### Crystals of space group I-42d that contain selenium, maximum zone-centre phonon frequency without LO shift, basal-plane lattice thermal conductivity at 300 K, lattice parameter c and band gap

This entry lists 10 crystals of space group I-42d that contain selenium together with their maximum zone-centre phonon frequency without LO shift, basal-plane lattice thermal conductivity at 300 K, lattice parameter c and band gap, which I obtained from PBEsol calculations in the unnamed plane-wave code.

```
crystal,"max. phonon at Γ, no LO shift (cm⁻¹)",basal-plane lattice thermal conductivity at 300 K (W/(m K)),c (Å),band gap (eV)
Hg2TeSe,166,1,12.6267,0.00
Cd2TeSe,182,5,12.5531,0.51
Mg2TeSe,300,7,12.3241,2.25
MgHgSe2,284,1,12.1640,0.72
Cd2SeS,277,9,11.8905,0.72
Mg2SeS,331,10,11.5620,2.82
GaAgSe2,236,1,11.1030,0.23
AlCuSe2,360,7,11.0296,0.93
Zn2SeS,314,17,10.9782,1.62
CuBSe2,583,8,9.6448,1.35
```

In this set the lattice parameter c is smallest for CuBSe2 (9.6448 Å) and largest for Hg2TeSe (12.6267 Å). Crystals with a larger lattice parameter c mostly have a lower maximum zone-centre phonon frequency without LO shift, though not without exceptions. An exception I find is Mg2TeSe, whose lattice parameter c (12.3241 Å) is larger than that of GaAgSe2 (11.1030 Å) while its maximum zone-centre phonon frequency without LO shift (300 cm⁻¹) is higher than that of GaAgSe2 (236 cm⁻¹). I get a mean lattice parameter c of 12.5013 Å for the 3 crystals that contain tellurium and 11.1960 Å for the remaining ones.